This memo covers 11 crystals that contain germanium. For each one the table gives band gap, volume per atom and maximum zone-centre phonon frequency without LO shift, as calculated with rVV10 in VASP.

| crystal | band gap (eV) | volume per atom (Å³) | max. phonon at Γ, no LO shift (cm⁻¹) |
|---|---|---|---|
| HfGeN2 (R-3m) | 0.40 | 13.230 | 553 |
| ZrGeN2 (R-3m) | 0.23 | 13.449 | 530 |
| ZnGe2SnO5 (P3m1) | 0.00 | 15.023 | 544 |
| HfZnGe2O5 (P3m1) | 0.21 | 15.130 | 550 |
| GePbC2 (P-6m2) | 0.00 | 19.000 | 726 |
| GeS (Pnma) | 1.30 | 22.151 | 308 |
| CdGeSe2 (P4/mmm) | 0.00 | 23.971 | 142 |
| GeSnS2 (Pmn2_1) | 0.88 | 24.025 | 295 |
| Sc2Ge2Se5 (P-3m1) | 0.83 | 24.472 | 264 |
| Si2GeSn (R3m) | 0.00 | 25.597 | 363 |
| Sc4GeTe7 (P-3m1) | 0.52 | 30.472 | 237 |

Sorting by maximum zone-centre phonon frequency without LO shift mostly sorts by volume per atom in reverse: crystals with a higher maximum zone-centre phonon frequency without LO shift generally show a smaller volume per atom. GePbC2 and ZrGeN2 are a case where it does not hold. GePbC2 has 726 cm⁻¹ for maximum zone-centre phonon frequency without LO shift and ZrGeN2 has 530 cm⁻¹, yet the volume per atom of GePbC2 is larger, at 19.000 Å³ against 13.449 Å³.